### The band gaps of crystals of space group Cmmm

For 11 crystals of space group Cmmm I calculated the band gaps with G0W0@PBE, running the calculations in VASP. The results are in the table that follows. All structures come from an earlier relaxation with PBE. The mean atomic mass is not a result of the calculations. It follows from the formula. These calculations cannot tell us whether every one of these crystals can actually be made. Some are known only on paper.

| crystal | mean atomic mass (u) | band gap (eV) |
|---|---|---|
| Cs4HI2F | 100.7 | 4.90 |
| MgZnBr4 | 68.2 | 4.08 |
| NaLiTa2O6 | 48.8 | 3.46 |
| HfSn3O8 | 55.2 | 2.98 |
| LiTa2AgO6 | 57.3 | 2.97 |
| TiSiO4 | 23.3 | 2.79 |
| HfTeO4 | 61.7 | 1.99 |
| GeSn3O8 | 46.4 | 1.75 |
| VGaO4 | 30.8 | 1.52 |
| VAlO4 | 23.7 | 1.38 |
| Sc3AlN4 | 27.2 | 1.16 |

The largest band gap in the table belongs to Cs4HI2F, at 4.90 eV, and the smallest to Sc3AlN4, at 1.16 eV. A larger band gap usually goes with a higher mean atomic mass here.

The tendency does not hold for NaLiTa2O6 and HfTeO4. The band gap of NaLiTa2O6 is 3.46 eV and that of HfTeO4 is 1.99 eV, but the mean atomic mass of NaLiTa2O6, 48.8 u, is lower than the 61.7 u of HfTeO4. Comparing TiSiO4 with VGaO4 gives another exception. With 2.79 eV against 1.52 eV, the band gap of TiSiO4 is larger, whereas its mean atomic mass is lower: 23.3 u against 30.8 u.